Crystals with the fluorite structure: mean nearest-neighbour distances

The table lists 6 crystals with the fluorite structure together with their mean nearest-neighbour distances, as calculated with PBEsol+D3 in SIESTA. Unlike the other columns, the mean atomic mass comes straight from the formula rather than from the calculations.

```
crystal  mean atomic mass (u)  mean nearest-neighbour distance (Å)
SiO2                    20.03                                 1.97
CaH2                    14.03                                 2.31
CdF2                    50.14                                 2.33
CaF2                    26.02                                 2.35
SrF2                    41.87                                 2.49
BaF2                    58.44                                 2.66
```

BaF2 comes out on top for mean nearest-neighbour distance with 2.66 Å, while SiO2 sits at the bottom with 1.97 Å. Where the mean atomic mass is higher, the mean nearest-neighbour distance is usually larger too. The trend does not hold for SiO2 compared with CaH2. With 20.03 u against 14.03 u, SiO2 has the higher mean atomic mass, but its mean nearest-neighbour distance of 1.97 Å is smaller than that of CaH2, which is 2.31 Å. The mean nearest-neighbour distance grows steadily along CaF2 2.35 Å, SrF2 2.49 Å, BaF2 2.66 Å, where only one element moves down its group.